Computed band gap, density and volume per atom of crystals that contain sulfur

The table covers 15 crystals that contain sulfur. Their band gap, density and volume per atom were not measured but calculated, using r2SCAN as implemented in VASP. The mean atomic mass was worked out from the formula and was not part of the computed results.

| crystal | structure | band gap (eV) | density (g/cm³) | volume per atom (Å³) | mean atomic mass (u) |
|---|---|---|---|---|---|
| Ni2SeS | P-6m2 | 0.0 | 6.68 | 14.199 | 57.1 |
| Ag4SeSO8 | F222 | 1.1 | 5.60 | 14.211 | 47.9 |
| GaCuS2 | P4/mmm | 0.0 | 5.23 | 15.672 | 49.3 |
| ZnSnS2 | Pmmm | 0.0 | 5.07 | 20.330 | 62.1 |
| CaAg2S2 | P-3m1 | 1.3 | 5.12 | 20.742 | 64.0 |
| Zn6TeSeS4 | P3m1 | 0.7 | 4.68 | 21.492 | 60.6 |
| Na2S | antifluorite | 3.1 | 1.90 | 22.765 | 26.0 |
| BeCd3SeS3 | R3m | 2.0 | 4.71 | 22.988 | 65.2 |
| La3AgSiS7 | P6_3 | 2.3 | 4.66 | 23.072 | 64.8 |
| HfPbSb2S2 | P4mm | 0.0 | 7.81 | 24.574 | 115.6 |
| Cd4Te3S | Pm-3m | 0.0 | 6.81 | 26.356 | 108.1 |
| Cd2SeS | I2_12_12_1 | 1.2 | 5.14 | 27.118 | 84.0 |
| Cd6Se5S | P3m1 | 1.1 | 5.38 | 28.331 | 91.8 |
| Ba2CdS3 | Pnma | 2.6 | 4.71 | 28.416 | 80.5 |
| Zn3Cd3Te4S2 | Pm | 0.6 | 5.39 | 28.429 | 92.3 |

Where the band gap was larger, the density was mostly lower. An example that did not follow was Ag4SeSO8 against ZnSnS2. The band gap was 1.1 eV for Ag4SeSO8 and 0.0 eV for ZnSnS2, yet the density of Ag4SeSO8 (5.60 g/cm³) was higher than that of ZnSnS2 (5.07 g/cm³). CaAg2S2 compared with Zn6TeSeS4 is an exception too. Although the band gap of CaAg2S2 is larger (1.3 eV against 0.7 eV), its density is higher: 5.12 g/cm³ against 4.68 g/cm³.